**Crystals with the fcc structure compared by density, mean nearest-neighbour distance and density of states at the Fermi level**

The table lists the density, mean nearest-neighbour distance and density of states at the Fermi level of 7 crystals with the fcc structure, calculated with PBE in the unnamed code.

```json
[
  {"crystal": "Cu", "density (g/cm³)": 8.838, "mean nearest-neighbour distance (Å)": 2.57, "DOS at the Fermi level (states/eV per atom)": 0.3},
  {"crystal": "Co", "density (g/cm³)": 8.954, "mean nearest-neighbour distance (Å)": 2.49, "DOS at the Fermi level (states/eV per atom)": 1.2},
  {"crystal": "Rh", "density (g/cm³)": 12.168, "mean nearest-neighbour distance (Å)": 2.71, "DOS at the Fermi level (states/eV per atom)": 1.4},
  {"crystal": "Fe", "density (g/cm³)": 8.793, "mean nearest-neighbour distance (Å)": 2.46, "DOS at the Fermi level (states/eV per atom)": 1.4},
  {"crystal": "Ni", "density (g/cm³)": 8.941, "mean nearest-neighbour distance (Å)": 2.49, "DOS at the Fermi level (states/eV per atom)": 1.7},
  {"crystal": "Pt", "density (g/cm³)": 20.714, "mean nearest-neighbour distance (Å)": 2.81, "DOS at the Fermi level (states/eV per atom)": 2.1},
  {"crystal": "Pd", "density (g/cm³)": 11.531, "mean nearest-neighbour distance (Å)": 2.79, "DOS at the Fermi level (states/eV per atom)": 2.6}
]
```

There is a general tendency for the mean nearest-neighbour distance to increase with the density. Compare Co with Cu: the density is 8.954 g/cm³ and 8.838 g/cm³ respectively, so Co has the higher density, yet its mean nearest-neighbour distance is smaller (2.49 Å against 2.57 Å). At 2.81 Å, the mean nearest-neighbour distance of Pt is the largest in the table. That of Fe, 2.46 Å, is the smallest.